This page gives calculated maximum zone-centre phonon frequency without LO shift, minimum optical phonon frequency and volume per atom for 11 crystals that contain calcium. The calculations were done in the unnamed plane-wave code at the r2SCAN level.

```
crystal       structure  max. phonon at Γ, no LO shift (cm⁻¹)  min. optical phonon at Γ (cm⁻¹)  volume per atom (Å³)
Ca2C       antifluorite                                   269                           227.37                  20.4
CaF2           fluorite                                   328                           262.33                  13.4
CaF2               Pnma                                   426                            89.65                  12.3
CaF2               Pnnm                                   435                            41.18                  15.8
CaF2             rutile                                   435                            39.67                  15.8
BaCaTi2O6          Pmm2                                   802                           -51.63                  12.3
CaTiO3           I4/mcm                                   843                          -106.13                  11.2
CaSO4              Cmcm                                  1152                            60.64                  12.7
CaCdC2O6            R-3                                  1423                            94.22                  11.9
CaZnC2O6            R-3                                  1426                           132.78                  10.7
CaMgC2O6            R-3                                  1453                           152.34                  10.6
```

There is a rough trend that the volume per atom is smaller where the maximum zone-centre phonon frequency without LO shift is higher. CaF2 (Pnnm) and CaF2 (fluorite) do not follow this. The maximum zone-centre phonon frequency without LO shift of CaF2 (Pnnm) is higher (435 cm⁻¹ versus 328 cm⁻¹), but its volume per atom of 15.8 Å³ is larger than the 13.4 Å³ of CaF2 (fluorite). Of all crystals in the table, Ca2C has the largest volume per atom (20.4 Å³) and CaMgC2O6 the smallest volume per atom (10.6 Å³). Crystals that contain oxygen (6 of them) have a mean volume per atom of 11.6 Å³, compared with 15.5 Å³ for the others. Where a phonon frequency in the table is negative, read it as imaginary. It tells us the structure isn't stable in this form. Whether all of these crystals can be made is not something these calculations show, and a few of them exist only on paper.